Calculated densities of states near the Fermi level for crystals of three elements

SIESTA calculations at the AM05 level provide the densities of states near the Fermi level listed here for 10 crystals of three elements. Before these calculations, all structures were relaxed with PBEsol. Mean atomic masses in the table follow from the formulas and are not results of the calculations.

| crystal | mean atomic mass (u) | DOS within 0.2 eV of the Fermi level (states/eV per atom) |
|---|---|---|
| Al4NiRu (R-3m) | 44.62 | 0.55 |
| Nb2SnC (P6_3/mmc) | 79.13 | 0.43 |
| Sc3PbC (Pm-3m) | 70.82 | 0.50 |
| TaVC2 (I4_1/amd) | 63.98 | 0.49 |
| Ta2AsP (P-6m2) | 116.95 | 0.16 |
| LaFe2Ge2 (I4/mmm) | 79.17 | 0.77 |
| HfTi2N3 (P-3m1) | 52.71 | 0.35 |
| NbMnO4 (I-4m2) | 35.31 | 0.22 |
| Al5CuAg4 (P-6m2) | 62.99 | 0.26 |
| TiTaSi4 (F222) | 56.86 | 0.25 |

There is no clear link between density of states near the Fermi level and mean atomic mass among these crystals. With 0.77 states/eV per atom, LaFe2Ge2 has the highest density of states near the Fermi level listed, while Ta2AsP has the lowest at 0.16 states/eV per atom.